# Electron affinity, ionisation energy and minimum direct gap, computed for films that contain selenium

For 9 films that contain selenium, this entry gives electron affinity, ionisation energy and minimum direct gap as obtained from rVV10 calculations in VASP 6.6.1. The geometries used here come from an earlier relaxation with PBE.

```
crystal,crystal structure,film,electron affinity (eV),ionisation energy (eV),minimum direct gap (eV)
In2SeS2(100),C2,19.8 Å,5.687,6.04,0.35
Lu2Sc2SeO5(001),–,"12 Å, Se at the surface",4.549,5.02,0.47
Sc2GeTe2Se2(100),Imm2,8.6 Å,4.202,4.74,0.58
Sc2GeTe3Se(010),Imm2,8.8 Å,4.214,4.73,0.74
Cd2TeSe(10-10),–,"8 Å, Te at the surface",4.339,5.16,0.82
CdSe(10-10),–,"8 Å, Se at the surface",4.621,5.78,1.16
LaCuSeO(100),P4/nmm,8.1 Å,2.538,3.79,1.25
Cd2SeS(10-10),–,"8 Å, S at the surface",4.734,6.05,1.32
PbSe(110),rock salt,4.4 Å,3.481,4.89,1.58
```

In this set the ionisation energy is highest for Cd2SeS(10-10) (6.05 eV) and lowest for LaCuSeO(100) (3.79 eV). The electron affinity and the ionisation energy mostly rise together in this table. Against the trend, Sc2GeTe3Se(010) combines a larger electron affinity than PbSe(110) (4.214 eV versus 3.481 eV) with a lower ionisation energy (4.73 eV versus 4.89 eV). Split by whether they contain cadmium, the crystals give mean ionisation energies of 5.66 eV for the 3 that do and 4.87 eV for the others.